# Distance to the site's neighbours and change in volume per atom for a set of point defects in crystals that contain aluminium

The table lists the distance to the site's neighbours and change in volume per atom of 13 point defects in crystals that contain aluminium. All values were calculated with PBE in VASP 6.6.1.

| crystal | crystal structure | defect | mean distance to neighbours (Å) | change in volume (%) |
|---|---|---|---|---|
| Li3Al2 | R-3m | Pb-doped, cell of 35 atoms | 3.0243 | 2.06 |
| Al2GaSb3 | P3m1 | 25% Zn | 2.6617 | −0.95 |
| AlIn2P3 | P3m1 | 25% Hg | 2.5641 | −0.61 |
| VAlFe2 | Immm | 12.5% Zn, +2% biaxial strain in the (110) plane | 2.5440 | 1.27 |
| Al6C3N2 | R-3m | Si-doped, cell of 33 atoms | 2.3466 | 4.97 |
| AlIn7N8 | P-42m | 14.3% Hg | 2.3177 | 1.43 |
| YSc2Al2N5 | R3m | Zr-doped, cell of 40 atoms | 2.2290 | 0.12 |
| AlN | wurtzite | In-doped, cell of 48 atoms | 2.1214 | 1.82 |
| VAlO3 | R3c | Sn-doped, cell of 40 atoms | 2.0849 | 1.92 |
| GaAlN2 | Pmc2_1 | Mg-doped, cell of 32 atoms | 2.0555 | 1.46 |
| Al2InN3 | Cmc2_1 | 8.33% O | 2.0272 | 1.28 |
| AlGa5P2N4 | Cm | 12.5% C | 2.0121 | 0.02 |
| Al2FeF9 | P-3m1 | 16.7% Sn | 1.9766 | 5.15 |

The change in volume per atom is largest for Al2FeF9 with 16.7% Sn, with 5.15 %. It is smallest for Al2GaSb3 with 25% Zn, with −0.95 %. These data show no clear trend of distance to the site's neighbours with change in volume per atom.